The table lists the lattice parameter c and maximum atomic spin moment of 6 crystals of space group Imma that contain boron, calculated with PBE in VASP 6.6.1. The mean atomic mass column reflects the formula of each crystal, not a computed value.

```
crystal,c (Å),mean atomic mass (u),max. spin moment of an atom (μB)
LaCoNi2B,8.223,65.2,0.0
LaNi3B,8.268,65.2,0.0
CoSi12B2,11.172,27.8,0.0
LaFe3B,8.044,63.5,2.0
MnB8C6,7.472,14.2,3.7
MnB12C2,7.924,13.9,4.2
```

The lattice parameter c and the maximum atomic spin moment mostly move in opposite directions across the table. MnB12C2 and MnB8C6 go the other way. MnB12C2 has the larger lattice parameter c, 7.924 Å against 7.472 Å, and still its maximum atomic spin moment is larger, 4.2 μB against 3.7 μB. At 11.172 Å, the lattice parameter c of CoSi12B2 is the largest in the set. MnB8C6 has the smallest, 7.472 Å.